We calculated the mean nearest-neighbour distances of 10 crystals that contain lithium. The method was PBE+SOC, and the program was SIESTA. The mean atomic mass needs no calculation. The formula fixes it.

| crystal | mean nearest-neighbour distance (Å) | mean atomic mass (u) |
|---|---|---|
| RbLiH2 (P4/mmm) | 2.71 | 24 |
| LiAgS (P4/nmm) | 2.50 | 49 |
| Li2O (Pn-3m) | 1.83 | 10 |
| LiCl (rock salt) | 2.59 | 21 |
| Ba2NaLiPd2H6 (P-3m1) | 2.05 | 44 |
| LiBr (NiAs type) | 2.77 | 43 |
| Li2F (CdI2 type) | 2.05 | 11 |
| LiI (wurtzite) | 2.82 | 67 |
| NaLiMg2Pd2H6 (P-3m1) | 1.87 | 25 |
| LiAgTe (P4/nmm) | 2.87 | 81 |

Of all crystals here, LiAgTe has the largest mean nearest-neighbour distance. Its value is 2.87 Å. The smallest mean nearest-neighbour distance belongs to Li2O, with 1.83 Å. The mean atomic mass and the mean nearest-neighbour distance tend to rise together. A higher mean atomic mass usually comes with a larger mean nearest-neighbour distance. Compare Ba2NaLiPd2H6 and RbLiH2: mean atomic mass 44 u and 24 u, mean nearest-neighbour distance 2.05 Å and 2.71 Å. Here the crystal with the higher mean atomic mass has the smaller mean nearest-neighbour distance, against the trend.